We compute the outward shift of the neighbours, defect formation energy and maximum shift of a host atom of 13 oxygen vacancies in crystals that contain oxygen with MACE-MPA-0+D3(BJ), using MACE, and collect the results in the table below.

```
crystal,crystal structure,defect,mean outward shift of neighbours (Å),defect formation energy (eV),max. shift of a host atom (Å)
Mg3ZnO4,Pm-3m,"O vacancy (next to 6 Mg), cell of 31 atoms",0.007,7.810,0.007
ThSeO,P4/nmm,"O vacancy, cell of 23 atoms",0.064,6.663,0.064
ZrO2,P4_2/nmc,"O vacancy, cell of 23 atoms",0.019,5.884,0.100
YTaO4,P2/c,"O vacancy (3-fold site), cell of 23 atoms",0.077,6.503,0.108
SrTiO3,cubic perovskite,"O vacancy, cell of 39 atoms",0.090,5.130,0.115
LaTaO4,P2_1/c,"O vacancy (site 3 of 4), cell of 23 atoms",0.015,6.818,0.161
MgZn4O5,R3m,"O vacancy (site 2 of 5), cell of 29 atoms",-0.184,4.927,0.226
Mg3Zn5O8,Cm,"O vacancy (site 4 of 6), cell of 31 atoms",-0.271,4.417,0.297
Ge2SnO6,C2,"O vacancy (site 3 of 3), cell of 35 atoms",-0.233,3.681,0.297
MgZnO2,R3m,"O vacancy (next to 1 Mg and 3 Zn), cell of 27 atoms",-0.213,4.883,0.302
MgZn5O6,P3m1,"O vacancy (site 1 of 6), cell of 35 atoms",-0.261,4.306,0.349
Hf2SiGeO8,I-4m2,"O vacancy (next to 1 Ge), cell of 35 atoms",-0.393,3.962,0.475
HfGeO4,Cmmm,"O vacancy (next to 1 Ge and 2 Hf), cell of 23 atoms",-0.077,5.506,0.522
```

The largest outward shift of the neighbours belongs to the O vacancy in SrTiO3 (0.090 Å) and the smallest outward shift of the neighbours to the O vacancy in Hf2SiGeO8 (-0.393 Å). The defect formation energy and the outward shift of the neighbours follow a common trend: where the defect formation energy is higher, the outward shift of the neighbours is usually larger too. One exception is the O vacancy in Mg3ZnO4: its defect formation energy is higher than that of the O vacancy in SrTiO3 (7.810 eV against 5.130 eV), yet its outward shift of the neighbours is smaller (0.007 Å against 0.090 Å). We split the table into the 3 crystals that contain germanium and the others. Their mean outward shift of the neighbours is -0.234 Å and -0.066 Å, respectively. All defects are neutral, and their energies refer to atoms exchanged with the pure elements.